This table collects our PBE results for the net spin moment per atom and volume per atom of 14 crystals of space group Fmmm. We run all calculations in the unnamed plane-wave code.

| crystal | net moment per atom (μB) | volume per atom (Å³) |
|---|---|---|
| Mn | 0.0 | 11.21 |
| Co | 0.0 | 11.04 |
| FeCo7Ni8 | 1.3 | 10.96 |
| Cd3FeO4 | 0.3 | 15.11 |
| Fe5Co2 | 2.3 | 11.50 |
| Fe2PdPt5 | 1.0 | 14.87 |
| Co3NiAu2Sn2 | 0.2 | 14.76 |
| FeNi8Pt7 | 0.7 | 13.21 |
| FePd2Pt | 1.0 | 14.74 |
| Mn7FeNi8 | 2.2 | 12.34 |
| CoNi3Au2Sn2 | 0.1 | 14.90 |
| MnFe4Co6Ni5 | 1.6 | 11.23 |
| CdFe3O4 | 1.2 | 12.47 |
| Fe3Ni2 | 1.7 | 11.42 |

Cd3FeO4 has the largest volume per atom in the table, 15.11 Å³, and FeCo7Ni8 has the smallest volume per atom, 10.96 Å³. We find no clear link between net spin moment per atom and volume per atom here. Averaged over the 3 crystals that contain platinum, the volume per atom is 14.27 Å³, against 12.45 Å³ for the remaining crystals.

The results say nothing about whether all of these crystals can be made. Some of them exist only on paper.